In the table, calculated values of the elastic constant C13 and transverse speed of sound are given for 11 crystals that contain copper. The calculations were performed with the unnamed plane-wave code at the r2SCAN level. The column for the mean atomic mass is given by the formula and does not depend on the calculations.

```
crystal    structure  C13 (GPa)  mean atomic mass (u)  transverse speed of sound (km/s)
CuPt8         I4/mmm     223.56                   180                              1.99
Nb2CuRu       P4/mmm     188.10                    88                              2.26
Al2CuAu         P3m1      92.45                    79                              1.82
CuBiO2          R-3m      97.03                    76                              1.67
Ga2CuPSe2      I-4m2      58.34                    65                              2.74
CuInS2         I-42d      63.34                    61                              2.40
TiAlCu2         P4mm     131.43                    50                              2.83
AlInCu2O4      P-3m1     109.94                    42                              2.98
GaCuO2          R-3m     106.46                    41                              3.25
GaCuO2      P6_3/mmc     106.54                    41                              3.25
CuScO2          R-3m     105.80                    35                              3.28
```

Of all entries, CuScO2 has the highest transverse speed of sound and CuBiO2 the lowest, with 3.28 km/s and 1.67 km/s respectively. A higher transverse speed of sound is, in most cases, accompanied by a lower mean atomic mass. A departure from this tendency is seen for CuPt8 and CuBiO2. Although the transverse speed of sound of CuPt8 (1.99 km/s) is higher than that of CuBiO2 (1.67 km/s), its mean atomic mass is higher, at 180 u against 76 u. For the 3 entries that contain gallium, the transverse speed of sound averages 3.08 km/s. The remaining entries average 2.40 km/s.